Calculated maximum atomic spin moment and density of states near the Fermi level of crystals that contain nitrogen

This report covers 15 crystals that contain nitrogen. Their maximum atomic spin moment and density of states near the Fermi level were obtained from LDA calculations carried out in SIESTA 5.4.2 and are given in the following table. All calculations start from structures that had previously been relaxed with PBEsol. The column for mean atomic mass requires no calculation, since it is determined by the formula.

<table>
<tr><th>crystal</th><th>max. spin moment of an atom (μB)</th><th>DOS within 0.2 eV of the Fermi level (states/eV per atom)</th><th>mean atomic mass (u)</th></tr>
<tr><td>FePb2N2 (I4/mmm)</td><td>2.735</td><td>0.7</td><td>100</td></tr>
<tr><td>Hf3CrN4 (Pm-3m)</td><td>2.713</td><td>0.3</td><td>80</td></tr>
<tr><td>Na2MnN2 (P-3m1)</td><td>2.530</td><td>0.4</td><td>26</td></tr>
<tr><td>Mn3PdN (Pm-3m)</td><td>2.515</td><td>1.1</td><td>57</td></tr>
<tr><td>CrMoN2 (R-3m)</td><td>2.299</td><td>0.7</td><td>44</td></tr>
<tr><td>Hf2TiCrN4 (Pmm2)</td><td>2.135</td><td>0.4</td><td>64</td></tr>
<tr><td>TaNbCrN3 (P3m1)</td><td>2.066</td><td>0.4</td><td>61</td></tr>
<tr><td>ZrCrCN (R3m)</td><td>1.961</td><td>0.6</td><td>42</td></tr>
<tr><td>TaCrN2 (Cm)</td><td>1.539</td><td>0.7</td><td>65</td></tr>
<tr><td>Cr4C3N (Pm-3m)</td><td>1.234</td><td>1.0</td><td>32</td></tr>
<tr><td>Ta4VN5 (I4/m)</td><td>1.211</td><td>0.5</td><td>84</td></tr>
<tr><td>HfCrNO (R3m)</td><td>1.062</td><td>0.4</td><td>65</td></tr>
<tr><td>Zr2VN3 (Immm)</td><td>0.799</td><td>0.6</td><td>46</td></tr>
<tr><td>RbVCuN2 (P-4m2)</td><td>0.287</td><td>0.5</td><td>46</td></tr>
<tr><td>Ti2Ta3N5 (P-6m2)</td><td>0.000</td><td>0.5</td><td>71</td></tr>
</table>

Among all entries, the maximum atomic spin moment is largest for FePb2N2, with 2.735 μB, and smallest for Ti2Ta3N5, with 0.000 μB. The values of maximum atomic spin moment and mean atomic mass do not appear to be related in any systematic way here. Na2MnN2 and Mn3PdN show that a similar maximum atomic spin moment need not imply a similar mean atomic mass: their maximum atomic spin moments are 2.530 μB and 2.515 μB, their mean atomic masses 26 u and 57 u.